Calculated energy above the bulk, minimum direct gap, ionisation energy and electron affinity of sheets that contain germanium

This table contains 7 sheets that contain germanium. Their energy above the bulk, minimum direct gap, ionisation energy and electron affinity were computed with rVV10 in VASP 6.6.1.

<table>
<tr><th>crystal</th><th>form</th><th>energy above the bulk (J/m²)</th><th>minimum direct gap (eV)</th><th>ionisation energy (eV)</th><th>electron affinity (eV)</th></tr>
<tr><td>GeSnF4</td><td>2 layers</td><td>0.51</td><td>4.034</td><td>6.428</td><td>2.6</td></tr>
<tr><td>HfTiGe2Te8</td><td>single layer</td><td>0.46</td><td>0.526</td><td>4.796</td><td>4.3</td></tr>
<tr><td>Ge2BrN</td><td>2 layers</td><td>0.35</td><td>1.169</td><td>5.646</td><td>4.6</td></tr>
<tr><td>GeBiTe3</td><td>3 layers</td><td>0.38</td><td>0.426</td><td>5.117</td><td>4.8</td></tr>
<tr><td>GeSbTe3</td><td>2 layers</td><td>0.41</td><td>0.606</td><td>4.959</td><td>4.7</td></tr>
<tr><td>GeSnSb4Se8</td><td>single layer</td><td>0.41</td><td>0.772</td><td>5.454</td><td>5.0</td></tr>
<tr><td>InGeTe3</td><td>2 layers</td><td>0.37</td><td>0.457</td><td>5.372</td><td>4.9</td></tr>
</table>

With 4.034 eV, the minimum direct gap of GeSnF4 is the largest in the table. That of GeBiTe3, 0.426 eV, is the smallest. As a rule, crystals whose ionisation energy is higher also have a larger minimum direct gap. The tendency is not followed by GeBiTe3 and HfTiGe2Te8. Although the ionisation energy of GeBiTe3 is higher (5.117 eV against 4.796 eV), its minimum direct gap is smaller than that of HfTiGe2Te8 (0.426 eV against 0.526 eV). A similar exception is presented by InGeTe3 in comparison with GeSbTe3. Although a higher ionisation energy is computed for InGeTe3 (5.372 eV, against 4.959 eV for GeSbTe3), a minimum direct gap of 0.457 eV is obtained, which is smaller than the value of 0.606 eV for GeSbTe3. The mean minimum direct gap is 0.504 eV among the 4 crystals that contain tellurium and 1.992 eV among the others.